I calculated Young's modulus and formation energy for 8 crystals of space group P6_3/mmc with PBE+D3(BJ), using the unnamed code. The results are collected in the table below.

| crystal | Young's modulus (GPa) | formation energy (eV/atom) |
|---|---|---|
| RuSe2 | 49.2 | −0.1193 |
| FeSe2 | 61.8 | −0.2391 |
| InTe | 32.9 | −0.2668 |
| GaTe | 42.3 | −0.3079 |
| InSe | 36.0 | −0.4777 |
| GaS | 53.4 | −0.7359 |
| TaSe2 | 67.6 | −0.8159 |
| HfSe2 | 48.2 | −1.1522 |

Within this set, the formation energy does not follow the Young's modulus in any recognizable manner. The highest formation energy in the table belongs to RuSe2 (−0.1193 eV/atom), the lowest to HfSe2 (−1.1522 eV/atom).